Calculated elastic constant C44, elastic constant C11 and shear modulus for crystals of four elements

For 15 crystals of four elements, elastic constant C44, elastic constant C11 and shear modulus were calculated with MACE-MPA-0 using MACE. The results are given below. The mean atomic mass follows from the chemical formula and is therefore not an output of the calculations.

```
crystal      structure  C44 (GPa)  mean atomic mass (u)  C11 (GPa)  shear modulus (GPa)
Mg6TeSe4S         P3m1         15                  51.8      69.38                   16
NiPdRuSi6         P3m1         29                  48.3     162.59                   19
AlIn4Sb2As3        R3m         17                  95.5      80.87                   20
Al2In3Sb4P         R3m         18                  91.6      79.68                   21
LaMgBiSb        P4/nmm         24                 123.5      82.83                   26
ZrVSiN             R3m         50                  46.1     171.20                   37
Al2Ga5As5P2        R3m         33                  59.9     133.40                   37
FeMoBiP           P3m1         33                  97.9     186.08                   44
Mg2ZnCdO4         P4mm         58                  36.3     267.75                   48
Zr3Al3Cu2Pt      P-62m         75                  75.2     172.70                   55
AlGa3Cu4O8       P-3m1         32                  38.6     214.61                   59
ZrSnPb2O6       P4/mmm         65                  72.0     252.79                   74
SrTi2SnO6       P4/mmm         86                  39.8     303.92                   92
LaYGa2O6         Fm-3m         98                  46.3     315.94                   97
CaGe2PbO6        Fm-3m        134                  48.9     257.50                  100
```

Of all entries, CaGe2PbO6 has the highest shear modulus, 100 GPa, and Mg6TeSe4S the lowest, 16 GPa. In general, where the shear modulus is higher, the elastic constant C44 is higher too. Compare AlGa3Cu4O8 (shear modulus 59 GPa, elastic constant C44 32 GPa) with ZrVSiN (shear modulus 37 GPa, elastic constant C44 50 GPa). Here the crystal with the higher shear modulus has the lower elastic constant C44. The 6 crystals that contain oxygen have a mean shear modulus of 78 GPa. The others have a mean of 31 GPa.